### The minimum direct gap, density and mean nearest-neighbour distance of crystals that contain niobium

The following table gathers the minimum direct gap, density and mean nearest-neighbour distance of 8 crystals that contain niobium. All values come from calculations with r2SCANh, carried out in VASP.

```
crystal       structure  minimum direct gap (eV)  density (g/cm³)  mean nearest-neighbour distance (Å)
NbRuSb     half-Heusler                    2.352              9.1                                 2.66
Sr2NbAlO6         Fm-3m                    4.339              5.5                                 2.08
KNbO3               R3m                    4.475              4.6                                 2.06
Mg2NbAlO6         Fm-3m                    3.235              4.1                                 2.01
Ca2NbAlO6         Fm-3m                    4.349              4.4                                 2.04
NbRuAs     half-Heusler                    2.544              8.6                                 2.56
NbRuP      half-Heusler                    2.469              7.7                                 2.51
NbAlPb2O6         Fm-3m                    4.062              8.7                                 2.10
```

In most cases, a crystal with a larger mean nearest-neighbour distance also has a higher density, though this should be read as a tendency rather than a strict rule. Looking closely, NbRuAs and NbAlPb2O6 do not fit the pattern. The mean nearest-neighbour distance is 2.56 Å for NbRuAs and 2.10 Å for NbAlPb2O6, while the density is 8.6 g/cm³ for NbRuAs and 8.7 g/cm³ for NbAlPb2O6, so the density of NbRuAs is lower. In the table, NbRuSb has the highest density and Mg2NbAlO6 the lowest, with values of 9.1 g/cm³ and 4.1 g/cm³ respectively. A similar mean nearest-neighbour distance does not guarantee a similar density. For Sr2NbAlO6 and NbAlPb2O6 the mean nearest-neighbour distance is 2.08 Å and 2.10 Å, but the density is 5.5 g/cm³ and 8.7 g/cm³.